Listed are 12 crystals of space group I-42d together with their minimum direct gaps. The numbers come from calculations with PBE, run in GPAW 26.7.0. Be aware that the structures were not relaxed with the same method. The relaxation was done earlier with PBEsol. Unlike the other columns, the mean atomic mass comes from the formula alone and needs no calculation.

```
crystal  minimum direct gap (eV)  mean atomic mass (u)
MgSiP2                      1.27                    29
MgSiAs2                     1.16                    51
GaAgSe2                     0.34                    84
InAlN2                      1.51                    42
CuAsSe2                     0.45                    74
BeSiN2                      3.56                    16
AlCuSe2                     0.98                    62
ZnCdTe2                     0.99                   108
GeSe2                       1.72                    77
ScInN2                      2.37                    47
BeSnP2                      1.08                    47
MgSiN2                      3.70                    20
```

Looking down the table, you will see that a lower mean atomic mass mostly comes with a larger minimum direct gap, although not in every case. A case that breaks the pattern is GeSe2. Its minimum direct gap of 1.72 eV is larger than the 1.08 eV of BeSnP2, and yet its mean atomic mass, at 77 u, is higher than the 47 u of BeSnP2. Along the series MgSiN2 3.70 eV, MgSiP2 1.27 eV, MgSiAs2 1.16 eV, only one element changes, moving down a group of the periodic table, and the minimum direct gap falls at every step. Among these crystals, 4 contain nitrogen. Their mean minimum direct gap is 2.79 eV, while the rest have a mean minimum direct gap of 1.00 eV. Of all entries, MgSiN2 has the largest minimum direct gap (3.70 eV) and GaAgSe2 has the smallest minimum direct gap (0.34 eV).